Listed here are the electron affinity, ionisation energy and minimum direct gap of 9 films with (100) faces, each value calculated with LDA in CP2K 2026.2. For the structures I relied on a prior relaxation with PBEsol.

| crystal | crystal structure | film | electron affinity (eV) | ionisation energy (eV) | minimum direct gap (eV) |
|---|---|---|---|---|---|
| SnO2(100) | rutile | 7.2 Å | 6.9 | 8.366 | 1.6 |
| Si9C(100) | Imm2 | 3.7 Å | 4.5 | 5.304 | 1.1 |
| Sc2Al2InN5(100) | C2/m | 8.8 Å | 4.1 | 4.270 | 0.6 |
| Sc3AlN4(100) | I4/mmm | 11.0 Å | 3.7 | 4.000 | 0.3 |
| ScInO3(100) | C2/m | 11.5 Å | 4.6 | 6.515 | 2.1 |
| Te8Se(100) | C2 | 3.7 Å | 4.2 | 5.180 | 1.2 |
| GaIn3Te4(100) | I-42m | 8.3 Å | 4.7 | 5.124 | 0.6 |
| Zn5TeSeS3(100) | Imm2 | 7.9 Å | 3.8 | 5.246 | 1.5 |
| NaLaCd4P4(100) | P2/m | 14.0 Å | 3.7 | 4.545 | 0.8 |

The minimum direct gap of ScInO3(100), 2.1 eV, is the largest in the table, and that of Sc3AlN4(100), 0.3 eV, is the smallest. The minimum direct gap tends to grow with the ionisation energy, with some exceptions. One deviation concerns SnO2(100) and ScInO3(100): with 8.366 eV against 6.515 eV, SnO2(100) has the higher ionisation energy, yet its minimum direct gap, 1.6 eV, is smaller than the 2.1 eV of ScInO3(100).